### Computed transverse speed of sound and elastic constant C44 of crystals of two elements

This table collects transverse speed of sound and elastic constant C44 for 19 crystals of two elements, each calculated with rev-vdW-DF2 in VASP.

```
crystal,structure,transverse speed of sound (km/s),C44 (GPa)
BN,zinc blende,10.53,452.01
ScN,rock salt,6.16,167.72
TiN,rock salt,5.99,166.28
RuS2,Pa-3,4.50,98.14
WO3,ReO3 type,4.27,66.54
AlCo,CsCl type,4.24,144.01
PtRu3,Cu3Au type,3.63,237.30
AlNi,CsCl type,3.50,118.88
RuSe2,Pa-3,3.45,78.19
Zn3Mo,Cu3Au type,3.02,96.78
MgSe2,Pa-3,2.64,30.49
AlIr,CsCl type,2.63,129.39
ZnO,P4_2/mnm,2.46,31.00
NiPd3,Cu3Au type,2.33,85.54
NiPt3,Cu3Au type,2.16,107.89
SiSe2,I-42d,2.02,31.60
LiGa3,Cu3Au type,1.84,15.51
As2O3,Fd-3m,1.66,13.11
MgGa3,Cu3Au type,1.49,11.74
```

BN and MgGa3 mark the two ends of the range in transverse speed of sound, with 10.53 km/s and 1.49 km/s. On the whole, elastic constant C44 follows transverse speed of sound: where the transverse speed of sound is higher, the elastic constant C44 tends to be higher.

The trend does not hold for WO3 and AlIr. Although the transverse speed of sound of WO3 is higher (4.27 km/s versus 2.63 km/s), its elastic constant C44 is lower (66.54 GPa versus 129.39 GPa). For the 3 entries that contain nitrogen, the mean transverse speed of sound comes to 7.56 km/s, while the rest come to 2.87 km/s.